**The band gap and surface energy of films that contain oxygen**

The table lists 17 films that contain oxygen with their band gap and surface energy. All values were calculated with PBEsol in the unnamed code.

| crystal | crystal structure | film | band gap (eV) | surface energy (J/m²) |
|---|---|---|---|---|
| Li2VO2F(100) | C2/m | 8.8 Å | 0.00 | 1.999 |
| ZrGeO4(100) | C2/m | 5.6 Å | 3.49 | 0.669 |
| Gd2O3(11-20) | P-3m1 | 3.7 Å | 2.42 | 1.156 |
| VO2(101) | rutile | 9.5 Å | 0.00 | 1.006 |
| SbO2(001) | C2/c | 3.9 Å | 0.00 | 0.935 |
| Th2CeO6(001) | Immm | 17.5 Å | 1.77 | 1.323 |
| Ca2CuO3(100) | Immm | 4.8 Å | 0.00 | 1.720 |
| W2CO(11-20) | P3m1 | 4.4 Å | 0.00 | 1.711 |
| NaHO(010) | P2_1/m | 15.2 Å | 2.34 | 0.400 |
| Sr3SiO(001) | Pnma | 7.0 Å | 0.17 | 0.592 |
| MgZnO2(010) | C2/m | 4.5 Å | 0.18 | 2.054 |
| Cu2O(311) | Pn-3m | 6.4 Å | 0.61 | 0.864 |
| Ba2IrO4(100) | I4/mmm | 4.0 Å | 0.00 | 0.797 |
| Mn2ZnO6(10-10) | P-31m | 12.4 Å | 0.00 | 0.329 |
| Ag6TeO6(11-20) | R-3 | 5.1 Å | 0.00 | 0.518 |
| In2O3(11-20) | R-3c | 8.3 Å | 0.72 | 1.357 |
| Ga2O3(100) | Pbcn | 3.7 Å | 1.88 | 1.304 |

The band gap does not follow the surface energy in any clear way here. Of all crystals in the table, MgZnO2(010) has the highest surface energy and Mn2ZnO6(10-10) the lowest.